How films with (010) faces compare in surface energy, work function, mean nearest-neighbour distance and density of states near the Fermi level

The surface energy, work function, mean nearest-neighbour distance and density of states near the Fermi level of 7 films with (010) faces fill the table below. None of these numbers is measured. The unnamed code computes them all with PBEsol.

```
crystal        crystal structure    film  surface energy (J/m²)  work function (eV)  mean nearest-neighbour distance (Å)  DOS within 0.2 eV of the Fermi level (states/eV per atom)
NbTe2(010)                  C2/m   5.4 Å                   0.69                5.15                                2.677                                                       0.70
Ta2WMoN4(010)                 Cm   4.6 Å                   1.51                3.56                                1.986                                                       0.37
Fe3NiSi2(010)               Amm2   3.9 Å                   1.84                4.73                                2.322                                                       0.65
TaNb(010)                   Cmmm  18.5 Å                   2.45                4.71                                2.795                                                       1.34
Zr2HfN3(010)                C2/m   9.6 Å                   2.93                3.07                                2.184                                                       0.34
TaCrN2(010)                   Cm   6.2 Å                   1.48                3.67                                1.932                                                       0.57
Ni2AsP(010)                 C2/m   5.2 Å                   1.35                4.96                                2.224                                                       0.69
```

Crystals with a higher density of states near the Fermi level mostly have a larger mean nearest-neighbour distance as well. Compare TaCrN2(010) with Zr2HfN3(010). The density of states near the Fermi level is higher for TaCrN2(010), 0.57 states/eV per atom against 0.34 states/eV per atom, and still the mean nearest-neighbour distance of TaCrN2(010) is smaller: 1.932 Å against 2.184 Å. The highest density of states near the Fermi level belongs to TaNb(010) (1.34 states/eV per atom) and the lowest to Zr2HfN3(010) (0.34 states/eV per atom). On average, the density of states near the Fermi level comes to 0.43 states/eV per atom for the 3 crystals that contain nitrogen and to 0.84 states/eV per atom for the rest.